Table of elastic constant C44 and Young's modulus for crystals of space group P3m1

Below are the elastic constant C44 and Young's modulus of 11 crystals of space group P3m1. They were calculated, not measured. The method was PBEsol, and the program was the unnamed code. Whether all of these crystals can be made is not settled by calculations of this kind. Some are known only on paper.

```
crystal,C44 (GPa),Young's modulus (GPa)
CaZnO2,19.87,64.82
ZnCuS2,21.77,73.90
Ga3InSb2As2,25.53,77.61
AlGaIn4P6,29.09,91.07
AlGa2Sb2As,29.56,84.47
AlGa5SbAs5,31.06,92.06
Al5GaP3N3,51.27,148.55
Si11C,56.50,147.18
Al4PN3,63.31,187.01
Ti3VAl2N2,139.84,309.59
Ta3VCN3,201.69,549.92
```

The highest elastic constant C44 in the table belongs to Ta3VCN3, with 201.69 GPa. The lowest belongs to CaZnO2, with 19.87 GPa. Crystals with a higher Young's modulus mostly have a higher elastic constant C44 as well. An exception appears with AlGaIn4P6 and AlGa2Sb2As. With 91.07 GPa, AlGaIn4P6 has the higher Young's modulus, while AlGa2Sb2As has 84.47 GPa. The elastic constant C44 of AlGaIn4P6, 29.09 GPa, is lower than the 29.56 GPa of AlGa2Sb2As. Taken together, the 4 crystals that contain nitrogen average 114.03 GPa in elastic constant C44. The remaining crystals average 30.48 GPa.